# Computed density of states near the Fermi level and maximum zone-centre phonon frequency without LO shift for crystals that contain hafnium

Calculations with r2SCAN in the unnamed code provided the density of states near the Fermi level and maximum zone-centre phonon frequency without LO shift of the 8 crystals that contain hafnium listed here.

| crystal | DOS within 0.2 eV of the Fermi level (states/eV per atom) | max. phonon at Γ, no LO shift (cm⁻¹) |
|---|---|---|
| Zr3HfAl2C2 (P3m1) | 0.305 | 577.2 |
| HfTiC2 (R-3m) | 0.129 | 716.2 |
| HfTiSi4 (F222) | 0.317 | 402.6 |
| Sc3HfN4 (Pm-3m) | 0.141 | 549.1 |
| HfWN2 (P3m1) | 0.233 | 679.1 |
| HfMo (CsCl type) | 1.750 | 178.5 |
| HfTiCO (P4/mmm) | 0.386 | 561.4 |
| ZrHfCN (P3m1) | 0.285 | 697.2 |

As a tendency, the density of states near the Fermi level is lower for the crystals with a higher maximum zone-centre phonon frequency without LO shift. Zr3HfAl2C2 does not follow this tendency: its maximum zone-centre phonon frequency without LO shift is higher than that of Sc3HfN4 (577.2 cm⁻¹ compared with 549.1 cm⁻¹), yet its density of states near the Fermi level is higher (0.305 states/eV per atom compared with 0.141 states/eV per atom). The highest density of states near the Fermi level belongs to HfMo (1.750 states/eV per atom). The lowest belongs to HfTiC2 (0.129 states/eV per atom).